# Lattice parameter a and formation energy computed for crystals of space group P4/nmm that contain antimony

The lattice parameter a and formation energy of 15 crystals of space group P4/nmm that contain antimony are given in the table. All of them were obtained from calculations with PET-OMat-S in UPET.

```
crystal     a (Å)  formation energy (eV/atom)
YMgBiSb      4.48                      -0.543
CeCuSb2      4.39                      -0.649
Sc2Sb        4.23                      -0.774
Zn2Sb        4.05                       0.118
LaMgBiSb     4.57                      -0.695
TiMn2Co4Sb   4.18                      -0.198
LaPd2Sb2     4.66                      -0.888
SmSbTe       4.33                      -1.154
ThSb2        4.41                      -0.773
SrCu2Sb2     4.58                      -0.429
Au2Sb        4.19                      -0.001
Co2Sb        3.80                       0.074
MnFeSb       4.02                       0.031
Cu2Sb        4.00                       0.006
LiMgSb       4.25                      -0.506
```

The lattice parameter a ranges from 3.80 Å for Co2Sb up to 4.66 Å for LaPd2Sb2. On the whole, the formation energy goes down as the lattice parameter a goes up: where the lattice parameter a is larger, the formation energy is mostly lower. Compare SrCu2Sb2 with Sc2Sb: the lattice parameter a is 4.58 Å for SrCu2Sb2 and 4.23 Å for Sc2Sb, so SrCu2Sb2 has the larger lattice parameter a. Even so, its formation energy of -0.429 eV/atom is higher than the -0.774 eV/atom of Sc2Sb.